The table below lists the minimum direct gaps of 8 crystals of three elements, as calculated with vdW-DF-C09 in SIESTA. The geometries were taken from an earlier relaxation with PBE. Unlike the other columns, the mean atomic mass was not calculated but derived from the formula.

| crystal | minimum direct gap (eV) | mean atomic mass (u) |
|---|---|---|
| ScInO3 (C2/m) | 2.7 | 41.6 |
| Rb2SnF6 (P-3m1) | 5.1 | 44.8 |
| WMoO6 (Cmm2) | 1.0 | 47.0 |
| Rb2PtF6 (P-3m1) | 2.5 | 53.3 |
| YInN2 (P4/nmm) | 0.7 | 57.9 |
| LuYO3 (I4/mcm) | 1.8 | 62.4 |
| V3Bi3N8 (Pm) | 0.8 | 63.7 |
| SnPb2Se3 (P-3m1) | 0.2 | 128.3 |

In this set, the minimum direct gap is largest for Rb2SnF6 and smallest for SnPb2Se3, with values of 5.1 eV and 0.2 eV. For most entries, a larger minimum direct gap is accompanied by a lower mean atomic mass. An exception is found in Rb2SnF6 and ScInO3: Rb2SnF6 has the larger minimum direct gap of the two (5.1 eV against 2.7 eV), yet its mean atomic mass is higher than that of ScInO3 (44.8 u against 41.6 u).